**Calculated Poisson's ratio and density of states near the Fermi level of crystals that contain carbon**

Each row of the table is one of 19 crystals that contain carbon, with its Poisson's ratio and density of states near the Fermi level as obtained from PBEsol calculations in Quantum ESPRESSO.

```
crystal,Poisson's ratio,DOS within 0.2 eV of the Fermi level (states/eV per atom)
SiC (NiAs type),0.222,0.11
Hf3TiC4 (Pm-3m),0.202,0.13
ZrHfC2 (P4/mmm),0.204,0.14
MoSi3C4 (P3m1),0.238,0.17
Zr2CN (R-3m),0.210,0.25
TaC (rock salt),0.226,0.31
TaWC (P3m1),0.258,0.33
TiNb2C3 (Immm),0.214,0.33
Mg3GaC (Pm-3m),0.222,0.33
NbC (rock salt),0.228,0.36
Nb2AsC (P6_3/mmc),0.253,0.36
HfTa3CN3 (Pm-3m),0.281,0.39
Ti2MoCN2 (I4/mmm),0.252,0.43
TaMoC2 (P4/mmm),0.246,0.45
ZrVC2 (P4/mmm),0.215,0.47
NbC (NiAs type),0.297,0.47
La3TlC (Pm-3m),0.248,0.72
TiNbC (R3m),0.418,0.73
MgNi3C (Pm-3m),0.351,0.85
```

As a general tendency, the density of states near the Fermi level and the Poisson's ratio rise together: crystals whose density of states near the Fermi level is higher usually have a higher Poisson's ratio. TaWC and ZrVC2 are one counterexample. The density of states near the Fermi level of ZrVC2 (0.47 states/eV per atom) is higher than that of TaWC (0.33 states/eV per atom), but the Poisson's ratio of ZrVC2 (0.215) is lower than that of TaWC (0.258). Compare La3TlC and TiNbC: the density of states near the Fermi level is nearly equal (0.72 states/eV per atom and 0.73 states/eV per atom), yet the Poisson's ratio differs clearly (0.248 and 0.418). Taken together, the 3 crystals in the table that contain zirconium have a mean Poisson's ratio of 0.210. For the other crystals, the mean is 0.260. Looking at the Poisson's ratio column, TiNbC comes out on top with 0.418 and Hf3TiC4 at the bottom with 0.202.